## Crystals of space group Pmmm: formation energy and bulk modulus

The formation energy and bulk modulus shown here for 7 crystals of space group Pmmm were not measured but calculated, with PET-OMat-S as implemented in UPET 0.3.1.

```json
[
  {"crystal": "Na2In3Sn3", "formation energy (eV/atom)": -0.1157, "bulk modulus (GPa)": 32.4},
  {"crystal": "Al3GaAu2", "formation energy (eV/atom)": -0.1169, "bulk modulus (GPa)": 80.5},
  {"crystal": "Fe3Ni4Hg", "formation energy (eV/atom)": 0.0866, "bulk modulus (GPa)": 116.9},
  {"crystal": "Fe2CoNi", "formation energy (eV/atom)": -0.0037, "bulk modulus (GPa)": 148.4},
  {"crystal": "MnCoNi2Pd2Pt2", "formation energy (eV/atom)": -0.1339, "bulk modulus (GPa)": 165.4},
  {"crystal": "ScAlB4", "formation energy (eV/atom)": -0.4575, "bulk modulus (GPa)": 182.1},
  {"crystal": "Cu3Pt3Si2", "formation energy (eV/atom)": -0.2889, "bulk modulus (GPa)": 185.3}
]
```

The formation energy and the bulk modulus tended to move in opposite directions: where the formation energy was higher, the bulk modulus was usually lower. This did not hold for Fe3Ni4Hg and Na2In3Sn3. The formation energy of Fe3Ni4Hg, 0.0866 eV/atom, exceeded that of Na2In3Sn3, −0.1157 eV/atom, but the bulk modulus of Fe3Ni4Hg was higher, at 116.9 GPa against 32.4 GPa. The highest bulk modulus in the table was found for Cu3Pt3Si2 (185.3 GPa), the lowest for Na2In3Sn3 (32.4 GPa).